The table below lists the density of states near the Fermi level and Grüneisen parameter of 8 crystals of two elements, all calculated with PBEsol in Quantum ESPRESSO.

| crystal | DOS within 0.2 eV of the Fermi level (states/eV per atom) | Grüneisen parameter at 300 K |
|---|---|---|
| SrCa (P4/mmm) | 1.23 | 1.018 |
| ZrHg3 (Cu3Au type) | 0.83 | 2.451 |
| TiZn3 (Cu3Au type) | 0.76 | 1.722 |
| Cu2Pt (Immm) | 0.42 | 2.203 |
| TaO (Pm-3m) | 0.30 | 1.507 |
| LiAg (CsCl type) | 0.29 | 1.940 |
| CaGe2 (R-3m) | 0.20 | 1.207 |
| TiS (WC type) | 0.19 | 1.478 |

The largest Grüneisen parameter in the table belongs to ZrHg3 (2.451), the smallest to SrCa (1.018). For these crystals, the density of states near the Fermi level and the Grüneisen parameter appear to be unrelated.